## Maximum zone-centre phonon frequency without LO shift, Young's modulus, mean nearest-neighbour distance and minimum optical phonon frequency across crystals that contain titanium

For 10 crystals that contain titanium I calculated the maximum zone-centre phonon frequency without LO shift, Young's modulus, mean nearest-neighbour distance and minimum optical phonon frequency with PBEsol, using the unnamed code. The results are in the table below.

```
crystal	max. phonon at Γ, no LO shift (cm⁻¹)	Young's modulus (GPa)	mean nearest-neighbour distance (Å)	min. optical phonon at Γ (cm⁻¹)
Ti5Al4Cu (P4/mmm)	318	174	2.753	82.3
Hf2TiNbC4 (C2/m)	716	488	2.223	157.1
TiAl2Pt (Heusler)	327	156	2.676	143.4
Zr2TiNiSi4 (Pm)	409	103	2.490	129.4
Ba2HfTiO6 (Amm2)	714	229	2.118	89.9
TiAlCu (half-Heusler)	315	162	2.489	266.8
Ti2V2Si4As3P (I4mm)	518	280	2.515	132.6
TiAl10W (P312)	387	174	2.758	125.2
HfTiNbN3 (I4mm)	637	408	2.125	131.9
TiWO4 (Cmmm)	688	294	1.969	141.0
```

The highest maximum zone-centre phonon frequency without LO shift in the table belongs to Hf2TiNbC4 (716 cm⁻¹), the lowest to TiAlCu (315 cm⁻¹). I see a general tendency for a higher Young's modulus to go with a higher maximum zone-centre phonon frequency without LO shift. One exception is Ti5Al4Cu: its Young's modulus is higher than that of Zr2TiNiSi4 (174 GPa against 103 GPa), yet its maximum zone-centre phonon frequency without LO shift is lower (318 cm⁻¹ against 409 cm⁻¹). Of the entries, 4 contain aluminium. Their mean maximum zone-centre phonon frequency without LO shift is 337 cm⁻¹, while the other crystals come to 614 cm⁻¹. Not every crystal here is known to be makeable. Calculations like these don't answer that question, and some of the crystals exist only on paper.